Worked example: Young's modulus and formation energy of crystals of space group Pmn2_1

The table below lists the Young's modulus and formation energy of 14 crystals of space group Pmn2_1, all calculated with MACE-MPA-0 in MACE 0.3.16.

| crystal | Young's modulus (GPa) | formation energy (eV/atom) |
|---|---|---|
| Sc2SnPbO6 | 161 | -2.5271 |
| ZnBeO2 | 193 | -2.1281 |
| Nb2AsP | 258 | -0.8158 |
| Al2PCl | 17 | -0.6278 |
| Zn2TeSe | 57 | -0.5884 |
| Co2W2BP | 367 | -0.4525 |
| CoRuSiGe | 219 | -0.3816 |
| TaNiSi2 | 132 | -0.3656 |
| VCoAs2 | 177 | -0.3423 |
| NiIrGe2 | 161 | -0.3273 |
| Fe3NiAsP | 131 | -0.3057 |
| NiRu3SiGe | 205 | -0.2819 |
| Mn2SiB | 221 | -0.2767 |
| TiCu2Mo | 92 | 0.1314 |

Knowing the formation energy of a crystal here tells us little about its Young's modulus. The highest formation energy in the table is that of TiCu2Mo, at 0.1314 eV/atom. At the other end stands Sc2SnPbO6, with -2.5271 eV/atom.